This table covers 8 chlorine-doped crystals that contain sulfur. The columns give distance to the site's neighbours, change in volume per atom and substitution energy, calculated with r2SCAN in the unnamed code.

```
crystal	crystal structure	defect	mean distance to neighbours (Å)	change in volume (%)	substitution energy (eV)
Zn3CdTe2SeS	Cm	Cl-doped, cell of 32 atoms	2.775	2.4	1.12
Cd5Te2SeS2	R3m	Cl-doped, cell of 30 atoms	2.858	2.2	0.49
Zn2CdS3	I-4m2	Cl-doped, cell of 30 atoms	2.642	2.2	1.41
Cu2GeS3	Imm2	Cl-doped, cell of 30 atoms	2.555	2.0	0.45
CdHg2Se2S	Cmc2_1	Cl-doped, cell of 36 atoms	2.895	2.0	-0.20
Ag2HgSnSe2S2	C2	Cl-doped, cell of 32 atoms	3.032	1.9	-0.04
TiNbS4	Cmmm	Cl-doped, cell of 24 atoms	2.747	1.0	-0.94
Mo6SnS8	R-3	Cl-doped, cell of 30 atoms	2.467	0.5	-0.45
```

A larger change in volume per atom mostly goes with a higher substitution energy. Compare Cl-doped Zn3CdTe2SeS and Cl-doped Zn2CdS3. For Cl-doped Zn3CdTe2SeS, the change in volume per atom is 2.4 %, for Cl-doped Zn2CdS3 it is 2.2 %. So the change in volume per atom of Cl-doped Zn3CdTe2SeS is larger. But the substitution energy of Cl-doped Zn3CdTe2SeS, 1.12 eV, is lower than that of Cl-doped Zn2CdS3, 1.41 eV. All defects are neutral. Energies refer to exchange of atoms with the pure elements.